I ran SevenNet-l3i5 calculations in SevenNet on 11 crystals of three elements, and the table below collects their density and mean nearest-neighbour distance. The mean atomic mass needs no calculation. It is fixed by the formula.

| crystal | structure | density (g/cm³) | mean nearest-neighbour distance (Å) | mean atomic mass (u) |
|---|---|---|---|---|
| LiHF2 | R-3m | 2.143 | 1.3748 | 11.5 |
| BeSiP2 | R3m | 2.461 | 2.1804 | 24.8 |
| AgSi2P3 | Cm | 3.675 | 2.2750 | 42.8 |
| Mn3BeSe4 | P-43m | 4.252 | 2.3954 | 61.2 |
| Mg6Te5Se | C2/m | 4.649 | 2.8715 | 71.9 |
| Ti3SnO8 | Cmmm | 4.828 | 1.9771 | 32.5 |
| ZrGe3O8 | Cmmm | 5.908 | 2.0089 | 36.4 |
| YTaO4 | I-4m2 | 6.124 | 2.0275 | 55.6 |
| TaAlO4 | I-4m2 | 6.396 | 1.9527 | 45.3 |
| Hf2TiC3 | Immm | 10.314 | 2.2489 | 73.5 |
| Co3Cu3Pt2 | P4mm | 12.682 | 2.5438 | 94.7 |

Mg6Te5Se has the largest mean nearest-neighbour distance here (2.8715 Å), while LiHF2 has the smallest (1.3748 Å). I see a tendency for a higher mean atomic mass to go with a larger mean nearest-neighbour distance. It is not without exceptions. TaAlO4 and BeSiP2 do not fit the tendency. With 45.3 u against 24.8 u, TaAlO4 has the higher mean atomic mass, while its mean nearest-neighbour distance of 1.9527 Å is smaller than the 2.1804 Å of BeSiP2.